### Computed band gaps across a set of crystals that contain silicon

Listed here are 9 crystals that contain silicon together with their band gaps, which were obtained from revPBE+D3(BJ) calculations in CP2K 2026.2. The geometries used here come from an earlier relaxation with PBEsol. Mean atomic masses were obtained from the formulas and are not outputs of the calculations. Band gaps calculated with revPBE+D3(BJ) are usually smaller than measured ones.

```
crystal     structure  band gap (eV)  mean atomic mass (u)
SiO2             Ima2            5.8                  20.0
SiO2            Fd-3m            5.6                  20.0
Si3Ge3N8           R3            3.1                  29.6
SiGeO4         Pmn2_1            2.7                  27.5
Si3GeSn2N8         Pm            2.2                  36.2
Ba2MgInSi2       Pmm2            0.0                  78.3
CaSi             Cmcm            0.0                  34.1
Si3GeSnC3        P3m1            0.0                  39.0
NaAlSi         P4/nmm            0.0                  26.0
```

The 3 crystals that contain oxygen have a mean band gap of 4.7 eV, compared with 0.9 eV for the rest. In most cases, a higher mean atomic mass goes together with a smaller band gap. An exception is Si3GeSn2N8: its mean atomic mass (36.2 u) is higher than that of NaAlSi (26.0 u), yet its band gap, 2.2 eV, is larger than that of NaAlSi (0.0 eV).